This table holds maximum shift of a host atom and outward shift of the neighbours for 10 tantalum vacancies, all calculated in SevenNet at the SevenNet-0 level.

| crystal | crystal structure | defect | max. shift of a host atom (Å) | mean outward shift of neighbours (Å) |
|---|---|---|---|---|
| TaNbRu6 | P4/mmm | Ta vacancy, cell of 31 atoms | 0.11 | -0.10 |
| ZrHfTa2O8 | Pm | Ta vacancy (site 1 of 2), cell of 23 atoms | 0.28 | 0.21 |
| TaNbC2 | R-3m | Ta vacancy, cell of 27 atoms | 0.07 | 0.06 |
| TaAlO4 | Pbcn | Ta vacancy, cell of 47 atoms | 0.29 | 0.21 |
| Ta3VO8 | Cmmm | Ta vacancy (site 2 of 2), cell of 23 atoms | 0.38 | 0.25 |
| MgTa2O6 | Pmn2_1 | Ta vacancy, cell of 35 atoms | 1.03 | 0.19 |
| TaB | Cmcm | Ta vacancy, cell of 27 atoms | 0.07 | 0.01 |
| TiTaAl2 | Amm2 | Ta vacancy (site 3 of 3), cell of 23 atoms | 0.10 | -0.04 |
| K2TaNbO6 | Fm-3m | Ta vacancy, cell of 39 atoms | 0.14 | 0.11 |
| Ta3Nb | Fm-3m | Ta vacancy (next to 8 Ta), cell of 31 atoms | 0.09 | -0.09 |

For the 5 crystals that contain oxygen, the mean maximum shift of a host atom comes to 0.42 Å. The other crystals give 0.09 Å. Crystals with a larger outward shift of the neighbours mostly have a larger maximum shift of a host atom as well. The tendency does not hold for the Ta vacancy in TaNbC2 and the Ta vacancy in TaNbRu6. Despite a larger outward shift of the neighbours (0.06 Å against -0.10 Å), the Ta vacancy in TaNbC2 has a smaller maximum shift of a host atom, 0.07 Å against 0.11 Å.